The values in this table were calculated, not taken from elsewhere: mean nearest-neighbour distances for 15 crystals that contain carbon, from r2SCAN runs in GPAW. The mean atomic mass did not need a calculation and simply followed from the chemical formula. These results said nothing about whether each crystal can actually be made. Some of them exist only on paper.

```json
[
  {"crystal": "SnC", "structure": "rock salt", "mean atomic mass (u)": 65, "mean nearest-neighbour distance (Å)": 2.37},
  {"crystal": "Hf6C5N", "structure": "P-3m1", "mean atomic mass (u)": 95, "mean nearest-neighbour distance (Å)": 2.29},
  {"crystal": "ZrNb3C4", "structure": "Pmmm", "mean atomic mass (u)": 52, "mean nearest-neighbour distance (Å)": 2.25},
  {"crystal": "Hf3C2", "structure": "P6_3/mmc", "mean atomic mass (u)": 112, "mean nearest-neighbour distance (Å)": 2.24},
  {"crystal": "HfTiCN", "structure": "P4/mmm", "mean atomic mass (u)": 63, "mean nearest-neighbour distance (Å)": 2.20},
  {"crystal": "TiTaNbC3", "structure": "Pm", "mean atomic mass (u)": 60, "mean nearest-neighbour distance (Å)": 2.19},
  {"crystal": "Ta8C5", "structure": "R-3m", "mean atomic mass (u)": 116, "mean nearest-neighbour distance (Å)": 2.18},
  {"crystal": "Ta2VW3C6", "structure": "Cm", "mean atomic mass (u)": 86, "mean nearest-neighbour distance (Å)": 2.18},
  {"crystal": "Ti3C2", "structure": "P6_3/mmc", "mean atomic mass (u)": 34, "mean nearest-neighbour distance (Å)": 2.09},
  {"crystal": "ZrSiC2", "structure": "P6_3mc", "mean atomic mass (u)": 36, "mean nearest-neighbour distance (Å)": 1.96},
  {"crystal": "Si7SnC8", "structure": "P3m1", "mean atomic mass (u)": 26, "mean nearest-neighbour distance (Å)": 1.90},
  {"crystal": "Si7GeC6", "structure": "Cm", "mean atomic mass (u)": 24, "mean nearest-neighbour distance (Å)": 1.86},
  {"crystal": "Si5C3", "structure": "Pm", "mean atomic mass (u)": 22, "mean nearest-neighbour distance (Å)": 1.84},
  {"crystal": "GeSiC2", "structure": "R3m", "mean atomic mass (u)": 31, "mean nearest-neighbour distance (Å)": 1.77},
  {"crystal": "Si3C3N8", "structure": "Pm", "mean atomic mass (u)": 17, "mean nearest-neighbour distance (Å)": 1.55}
]
```

Crystals with a higher mean atomic mass mostly had a larger mean nearest-neighbour distance as well. This did not hold for Ta8C5 compared with ZrNb3C4. With a higher mean atomic mass of 116 u against 52 u, Ta8C5 still had a smaller mean nearest-neighbour distance, 2.18 Å against 2.25 Å. Another exception was Hf3C2. Its mean atomic mass of 112 u was higher than the 65 u of SnC, but its mean nearest-neighbour distance, 2.24 Å, was smaller than the 2.37 Å of SnC.